Calculations with r2SCAN in the unnamed code gave the band gaps of the 11 crystals that contain iodine shown below. All structures had been relaxed with PBE before these calculations. The mean atomic mass follows directly from each formula and is not a calculated quantity.

| crystal | structure | mean atomic mass (u) | band gap (eV) |
|---|---|---|---|
| TlI | rock salt | 165.64 | 2.57 |
| CuAg3I4 | P-43m | 111.84 | 1.52 |
| Cs2SnI3Br3 | Fmm2 | 111.66 | 0.85 |
| Cs3La3Si2I4 | Cc | 114.94 | 0.77 |
| CuAg3I4 | R-3m | 111.84 | 0.68 |
| Cs2SnI6 | Fm-3m | 127.33 | 0.51 |
| Zr2Pb2I3N3 | Pmm2 | 101.96 | 0.00 |
| Ni8PI | P-4 | 62.74 | 0.00 |
| Sc2Ni2I3N3 | P-6m2 | 63.00 | 0.00 |
| Pd8PI | P-4 | 100.92 | 0.00 |
| YPd3I2N2 | Cc | 86.25 | 0.00 |

For the 3 entries that contain nitrogen, the mean band gap comes to 0.00 eV. For the rest it is 0.86 eV. A higher mean atomic mass generally goes with a larger band gap. Cs2SnI6 and Cs2SnI3Br3 depart from this. Cs2SnI6 has the higher mean atomic mass (127.33 u against 111.66 u), yet its band gap is smaller (0.51 eV against 0.85 eV).